# Films with (110) faces and their calculated band gap and electron affinity

For 8 films with (110) faces, the table gives the band gap and electron affinity as obtained from PBE calculations carried out with SIESTA.

```
crystal       crystal structure                    film  band gap (eV)  electron affinity (eV)
Cs2SiF6(110)              Fm-3m                  12.5 Å          6.858                   0.705
HfTiO4(110)            I4_1/amd                   7.2 Å          2.995                   4.303
LiH(110)              rock salt                  18.3 Å          2.951                   1.218
TiO2(110)              I4_1/amd                   5.4 Å          2.804                   4.228
ZnBeO2(110)               I-42d                   9.1 Å          2.788                   3.429
Si(110)                 diamond        15.5 Å, H-capped          0.932                   3.758
YScInN3(110)                  –  10 Å, Y at the surface          0.723                   2.791
NaFeF3(110)                Cmcm                   9.0 Å          0.210                   3.613
```

Knowing the electron affinity of a crystal in this table tells us little about its band gap. The electron affinity ranges from 0.705 eV for Cs2SiF6(110) to 4.303 eV for HfTiO4(110). Taking the 3 crystals that contain oxygen as one group and the rest as another, the mean electron affinity comes to 3.987 eV and 2.417 eV.